All the values in the table below come from calculations, not measurements: PBEsol in Quantum ESPRESSO was used to work out the maximum shift of a host atom and defect formation energy of 12 lithium interstitials.

```
crystal    crystal structure                                                                    defect  max. shift of a host atom (Å)  defect formation energy (eV)
ZrTi3O8                   Cm                                         Li interstitial, cell of 37 atoms                            0.1                          -1.6
Pb2SeS                  R-3m                                         Li interstitial, cell of 29 atoms                            0.3                          -0.4
Al3P2N                  P3m1                                         Li interstitial, cell of 25 atoms                            0.2                          -0.3
Pb5SeS4                 R-3m                                         Li interstitial, cell of 31 atoms                            0.3                          -0.3
Si14GePb               P-42m                                         Li interstitial, cell of 33 atoms                            0.1                          -0.1
BaTiSi3O9              P-6c2                                         Li interstitial, cell of 29 atoms                            0.2                           0.0
Li4AgF5                 C2/m                                         Li interstitial, cell of 31 atoms                            0.7                           0.1
AlP              zinc blende                                         Li interstitial, cell of 33 atoms                            0.1                           0.3
Zn2SeS                 P-4m2  Li interstitial, +2% biaxial strain in the (001) plane, cell of 33 atoms                            0.2                           0.6
MnO                     R-3m                                         Li interstitial, cell of 29 atoms                            0.5                           1.6
Si3N4                 P6_3/m                                         Li interstitial, cell of 43 atoms                            0.1                           2.0
HfO2                  Pca2_1                                         Li interstitial, cell of 25 atoms                            0.2                           2.0
```

Sorting the table by maximum shift of a host atom does not put the defect formation energy into any recognisable order. All defects here are neutral. Their energies refer to atoms exchanged with the pure elements.